**Minimum optical phonon frequency, shear modulus and bulk modulus across crystals of space group Cm**

For 10 crystals of space group Cm, the table gives the minimum optical phonon frequency, shear modulus and bulk modulus as calculated with PBE in VASP 6.6.1.

| crystal | min. optical phonon at Γ (cm⁻¹) | shear modulus (GPa) | bulk modulus (GPa) |
|---|---|---|---|
| Sc2AlInN4 | 145.17 | 123.2 | 195.36 |
| Al5GaAs4P2 | 78.43 | 42.4 | 71.39 |
| ZnCdHgS3 | 34.64 | 20.7 | 56.97 |
| AlGa3Sb2As2 | 49.40 | 31.2 | 51.41 |
| GaIn5As6 | 43.66 | 26.6 | 50.21 |
| Zn2Cd3TeSe4 | 38.12 | 18.1 | 46.58 |
| GaInSb2 | 39.01 | 19.4 | 45.38 |
| AlGa2InSb4 | 33.68 | 25.3 | 42.96 |
| AlGaIn2Sb4 | 34.81 | 23.3 | 41.34 |
| Ge2Sn2Te3Se | 37.97 | 18.4 | 30.06 |

Crystals with a higher bulk modulus mostly have a higher minimum optical phonon frequency as well. ZnCdHgS3 and GaInSb2 are an exception. With 56.97 GPa against 45.38 GPa, ZnCdHgS3 has the higher bulk modulus, yet its minimum optical phonon frequency of 34.64 cm⁻¹ is lower than the 39.01 cm⁻¹ of GaInSb2. AlGa2InSb4 and Ge2Sn2Te3Se are another exception: AlGa2InSb4 has the higher bulk modulus (42.96 GPa against 30.06 GPa), but its minimum optical phonon frequency is lower (33.68 cm⁻¹ against 37.97 cm⁻¹). At 145.17 cm⁻¹, the minimum optical phonon frequency of Sc2AlInN4 is the highest in the table. At 33.68 cm⁻¹, that of AlGa2InSb4 is the lowest. Whether every one of these crystals can actually be made is not settled by such calculations. Some exist only on paper.